Results for crystals that contain platinum: density of states near the Fermi level, density and volume per atom

The table below holds the density of states near the Fermi level, density and volume per atom of 9 crystals that contain platinum. All values were calculated with SG4 in VASP.

| crystal | structure | DOS within 0.2 eV of the Fermi level (states/eV per atom) | density (g/cm³) | volume per atom (Å³) |
|---|---|---|---|---|
| CoPtO2 | R-3m | 0.2 | 11.798 | 10.064 |
| Pt2B | Pnnm | 0.2 | 17.306 | 12.825 |
| Al3NiCuPt | Amm2 | 0.3 | 8.303 | 13.276 |
| Ti2Al2Cu2PdPt | P-4m2 | 0.5 | 8.520 | 14.089 |
| CuPt7 | Fm-3m | 1.2 | 20.378 | 14.557 |
| AlInPt6 | P4/mmm | 0.7 | 17.942 | 15.181 |
| AgPt3 | Cu3Au type | 0.9 | 18.902 | 15.223 |
| CdPt3 | Cu3Au type | 1.0 | 18.412 | 15.730 |
| Nb3Pt4 | I4/mmm | 0.6 | 15.502 | 16.207 |

- The volume per atom of Nb3Pt4, 16.207 Å³, is the largest in the table, and that of CoPtO2, 10.064 Å³, is the smallest.
- As a tendency, crystals whose density of states near the Fermi level is higher also have a larger volume per atom.
- An exception is CuPt7: its density of states near the Fermi level is higher than that of Nb3Pt4 (1.2 states/eV per atom against 0.6 states/eV per atom), yet its volume per atom is smaller (14.557 Å³ against 16.207 Å³).